Here are the effective electron mass and minimum direct gap of 6 crystals that contain tantalum. None of these values is taken from experiment: each comes from my own PBE calculation in CP2K 2026.2. I did not relax the structures again, as this had been done beforehand with rVV10.

| crystal | electron mass (mₑ) | minimum direct gap (eV) |
|---|---|---|
| ScTaPb2O6 | 0.323 | 2.65 |
| TaSn2BiO6 | 0.621 | 1.69 |
| TaPb2BiO6 | 0.552 | 1.61 |
| Sr2TaBiO6 | 2.100 | 2.16 |
| Ba2TaBiO6 | 1.127 | 2.22 |
| LaTaPb2O6 | 0.409 | 2.07 |

I looked for a connection between the minimum direct gap and the effective electron mass but see none that is clear.